For 11 crystals that contain tellurium, the shear modulus and elastic constant C11 were calculated with LDA in the unnamed plane-wave code. The results follow. The mean atomic mass follows directly from each formula and is not a calculated quantity.

| crystal | shear modulus (GPa) | mean atomic mass (u) | C11 (GPa) |
|---|---|---|---|
| CdTe (zinc blende) | 15 | 120.0 | 58 |
| TeSO6 (R-3) | 150 | 32.0 | 305 |
| HgTe (zinc blende) | 15 | 164.1 | 58 |
| Hg6TeSe3S2 (P3m1) | 14 | 136.0 | 77 |
| MgTe (zinc blende) | 12 | 76.0 | 48 |
| Mg6TeSe3S2 (P3m1) | 15 | 47.9 | 74 |
| Hg3TeS2 (I4/mmm) | 25 | 132.2 | 107 |
| SnTe (R3m) | 33 | 123.2 | 93 |
| ZnTe (zinc blende) | 26 | 96.5 | 78 |
| GeTe (R3m) | 36 | 100.1 | 113 |
| GeTe (rock salt) | 49 | 100.1 | 183 |

A higher shear modulus generally goes with a higher elastic constant C11. Compare CdTe and Hg6TeSe3S2. The shear modulus is higher for CdTe (15 GPa) than for Hg6TeSe3S2 (14 GPa), while the elastic constant C11 is lower for CdTe (58 GPa) than for Hg6TeSe3S2 (77 GPa). No crystal in the table exceeds the elastic constant C11 of TeSO6, which is 305 GPa. None falls below that of MgTe, which is 48 GPa.